Below are the minimum direct gaps for 6 crystals with the cubic perovskite structure, calculated with G0W0@PBE as implemented in VASP. The geometries used here come from an earlier relaxation with LDA. The mean atomic mass column comes straight from the chemical formula rather than from the calculations.

| crystal | mean atomic mass (u) | minimum direct gap (eV) |
|---|---|---|
| RbCaCl3 | 46.4 | 7.894 |
| CaSnO3 | 41.4 | 4.995 |
| BaZrO3 | 55.3 | 4.928 |
| SrSnO3 | 50.9 | 4.406 |
| NaTaO3 | 50.4 | 4.394 |
| BaSnO3 | 60.8 | 3.072 |

The minimum direct gap spans from 3.072 eV for BaSnO3 up to 7.894 eV for RbCaCl3. The minimum direct gap and the mean atomic mass broadly run against each other here: where the first is larger, the second is usually lower. This does not hold for BaZrO3 and NaTaO3: the minimum direct gap of BaZrO3 is larger (4.928 eV compared with 4.394 eV), but its mean atomic mass is higher, 55.3 u against 50.4 u. For CaSnO3 4.995 eV, SrSnO3 4.406 eV, BaSnO3 3.072 eV the minimum direct gap goes down with each step down the group.